Below are density, volume per atom and maximum atomic spin moment for 11 crystals of three elements. Every value comes from PBE calculations done in GPAW. With PBE, expect volumes a little above measurement and densities a little below.

<table>
<tr><th>crystal</th><th>structure</th><th>density (g/cm³)</th><th>volume per atom (Å³)</th><th>max. spin moment of an atom (μB)</th></tr>
<tr><td>Fe2TeSe</td><td>P-3m1</td><td>7.56</td><td>17.49</td><td>2.67</td></tr>
<tr><td>LaCeZn17</td><td>R3m</td><td>7.33</td><td>16.57</td><td>0.62</td></tr>
<tr><td>MnCoP</td><td>Pnma</td><td>7.06</td><td>11.36</td><td>2.68</td></tr>
<tr><td>CoNi2Pd</td><td>P4/mmm</td><td>9.68</td><td>12.12</td><td>1.86</td></tr>
<tr><td>K2ReI6</td><td>Fm-3m</td><td>4.48</td><td>42.24</td><td>2.17</td></tr>
<tr><td>LaCo2P2</td><td>I4/mmm</td><td>6.58</td><td>16.09</td><td>0.47</td></tr>
<tr><td>VFe2Si</td><td>Heusler</td><td>7.07</td><td>11.20</td><td>0.50</td></tr>
<tr><td>Cr2TeO6</td><td>P4_2/mnm</td><td>5.66</td><td>10.68</td><td>2.65</td></tr>
<tr><td>CdCoO2</td><td>R3m</td><td>5.96</td><td>14.16</td><td>2.48</td></tr>
<tr><td>MnFe2Co9</td><td>P4/mmm</td><td>8.65</td><td>11.16</td><td>2.59</td></tr>
<tr><td>LiCeBi</td><td>half-Heusler</td><td>7.42</td><td>26.56</td><td>1.02</td></tr>
</table>

For this set, maximum atomic spin moment shows no obvious dependence on volume per atom. Although MnCoP and VFe2Si hardly differ in volume per atom (11.36 Å³ versus 11.20 Å³), their maximum atomic spin moment values, 2.68 μB and 0.50 μB, are clearly different. Looking down the volume per atom column, the values run from 10.68 Å³ for Cr2TeO6 to 42.24 Å³ for K2ReI6.